### Calculated distance to the site's neighbours and change in volume per atom for point defects in crystals that contain selenium

For 6 point defects in crystals that contain selenium, the distance to the site's neighbours and change in volume per atom were calculated with PET-MAD-S 1.6+D3(BJ), using UPET 0.3.1. The results are collected in the table that follows.

| crystal | crystal structure | defect | mean distance to neighbours (Å) | change in volume (%) |
|---|---|---|---|---|
| HfSe2 | CdI2 type | 5.56% P, −1% biaxial strain in the (0001) plane | 2.51 | −0.3 |
| SbSeI | Pnma | 25% Mg | 2.76 | −0.2 |
| Hg4Te3Se | P-43m | 8.33% Sb | 2.71 | −0.2 |
| W2Se3S | P3m1 | Cl-doped, cell of 24 atoms | 2.50 | 0.4 |
| Zr2Sn2Se5S3 | Cm | Br-doped, cell of 24 atoms | 2.88 | 0.5 |
| Mo4Se3S5 | P3m1 | 20% As | 2.60 | 1.4 |

The change in volume per atom ranges from −0.3 % for HfSe2 with 5.56% P to 1.4 % for Mo4Se3S5 with 20% As. No consistent connection between distance to the site's neighbours and change in volume per atom can be read from these values.